We calculated the formation energy and band gap of 13 crystals of space group P2_1/c with PBE as implemented in VASP, and the table that follows reports the values obtained. The mean atomic mass listed for each crystal follows from its formula alone and does not come from the calculations.

```
crystal   formation energy (eV/atom)  mean atomic mass (u)  band gap (eV)
TaRuSe4                      -0.3077                   100           0.00
TaAsO                        -1.2404                    91           0.00
IrWO4                        -1.3337                    73           0.00
NaSb                         -0.3303                    72           0.36
ZnAg2O2                      -0.5329                    63           0.00
ZrHfO4                       -3.4798                    56           3.67
SrLiSbS3                     -1.1791                    52           1.60
TaFeO4                       -2.1464                    50           0.55
SnPS3                        -0.3546                    49           1.77
CuF2                         -1.5125                    34           0.00
NaMnF4                       -2.6187                    26           1.24
RbPH2O4                      -1.8528                    23           5.16
Li2SO4                       -1.9365                    16           6.09
```

Splitting the table into the 3 crystals that contain sulfur and the rest, we obtain mean band gap values of 3.15 eV and 1.10 eV, respectively. On the whole, the band gap is smaller where the mean atomic mass is higher, even if not every pair of crystals follows this pattern. An exception to the trend appears when ZrHfO4 is compared with CuF2. The mean atomic mass of ZrHfO4, 56 u, is higher than that of CuF2, 34 u, and still its band gap is larger, 3.67 eV against 0.00 eV.

It is known that PBE usually gives band gaps smaller than those found in measurements.